### Computed elastic constant C12, minimum optical phonon frequency and effective electron mass across crystals of space group P-6m2

This table collects 10 crystals of space group P-6m2. Their elastic constant C12, minimum optical phonon frequency and effective electron mass were calculated with the unnamed code at the PBE level.

```json
[
  {"crystal": "CaZnO2", "C12 (GPa)": 100.9, "min. optical phonon at Γ (cm⁻¹)": -147, "electron mass (mₑ)": 0.2},
  {"crystal": "LuGaIn2O6", "C12 (GPa)": 147.9, "min. optical phonon at Γ (cm⁻¹)": 57, "electron mass (mₑ)": 0.2},
  {"crystal": "YGaIn2O6", "C12 (GPa)": 148.4, "min. optical phonon at Γ (cm⁻¹)": 53, "electron mass (mₑ)": 0.2},
  {"crystal": "AlGaIn2O6", "C12 (GPa)": 137.0, "min. optical phonon at Γ (cm⁻¹)": 86, "electron mass (mₑ)": 0.2},
  {"crystal": "GaInAg2O4", "C12 (GPa)": 76.9, "min. optical phonon at Γ (cm⁻¹)": 18, "electron mass (mₑ)": 0.3},
  {"crystal": "CsBa2AsBr2", "C12 (GPa)": 15.7, "min. optical phonon at Γ (cm⁻¹)": 28, "electron mass (mₑ)": 0.3},
  {"crystal": "ScAlBi2O6", "C12 (GPa)": 125.4, "min. optical phonon at Γ (cm⁻¹)": 45, "electron mass (mₑ)": 0.3},
  {"crystal": "GaInCu2O4", "C12 (GPa)": 79.4, "min. optical phonon at Γ (cm⁻¹)": 27, "electron mass (mₑ)": 0.5},
  {"crystal": "Ca2BrCl3", "C12 (GPa)": 26.0, "min. optical phonon at Γ (cm⁻¹)": 33, "electron mass (mₑ)": 0.5},
  {"crystal": "Lu2ScAlO6", "C12 (GPa)": 125.7, "min. optical phonon at Γ (cm⁻¹)": 71, "electron mass (mₑ)": 0.9}
]
```

The highest elastic constant C12 in this set belongs to YGaIn2O6 (148.4 GPa). The lowest belongs to CsBa2AsBr2 (15.7 GPa). Looking at elastic constant C12 and minimum optical phonon frequency side by side, most crystals with a higher elastic constant C12 also show a higher minimum optical phonon frequency.

One exception is CaZnO2. Its elastic constant C12 is higher than that of CsBa2AsBr2 (100.9 GPa against 15.7 GPa), yet its minimum optical phonon frequency is lower (−147 cm⁻¹ against 28 cm⁻¹). Averaged over the 3 crystals that contain aluminium, the elastic constant C12 is 129.4 GPa. For the remaining crystals it is 85.0 GPa.

Negative values in this phonon table are how the workflow reports imaginary frequencies. If one appears, the structure is not stable in the form given here.